Minimum direct gap and mean nearest-neighbour distance of films that contain aluminium

Calculated values, PBE in VASP: minimum direct gap and mean nearest-neighbour distance for 10 films that contain aluminium, one row per crystal.

| crystal | crystal structure | film | minimum direct gap (eV) | mean nearest-neighbour distance (Å) |
|---|---|---|---|---|
| AlN(10-10) | wurtzite | 5.4 Å | 2.620 | 1.801 |
| LiAlO2(11-20) | R-3m | 4.2 Å | 2.484 | 1.865 |
| Al2Ga2AsP3(010) | Cm | 7.8 Å | 1.866 | 2.357 |
| AlGa2P3(010) | – | 12 Å, P at the surface | 1.776 | 2.360 |
| AlGa4P5(100) | I-4 | 8.7 Å | 1.342 | 2.383 |
| Al4SbAs3(11-20) | R3m | 4.1 Å | 1.924 | 2.449 |
| Al2InAs2P(100) | Imm2 | 6.1 Å | 0.715 | 2.462 |
| AlGa4SbAs4(100) | Imm2 | 8.3 Å | 0.768 | 2.493 |
| AlGaInAs3(11-20) | P3m1 | 6.2 Å | 0.698 | 2.504 |
| Al2GaSb2As(100) | Imm2 | 10.7 Å | 1.069 | 2.545 |

As a rough rule, a larger mean nearest-neighbour distance comes with a smaller minimum direct gap in these crystals. I note Al4SbAs3(11-20) as an exception. Against AlGa2P3(010), it has the larger mean nearest-neighbour distance (2.449 Å against 2.360 Å), while its minimum direct gap is larger (1.924 eV against 1.776 eV).

For Al4SbAs3(11-20) and Al2InAs2P(100) the mean nearest-neighbour distance is almost the same (2.449 Å, 2.462 Å). The minimum direct gap is not: 1.924 eV for Al4SbAs3(11-20), 0.715 eV for Al2InAs2P(100). I split the table: the 6 crystals that contain arsenic average 1.173 eV in minimum direct gap, the remaining ones 2.055 eV. The minimum direct gap of AlN(10-10), 2.620 eV, is the largest minimum direct gap here, while that of AlGaInAs3(11-20), 0.698 eV, is the smallest minimum direct gap.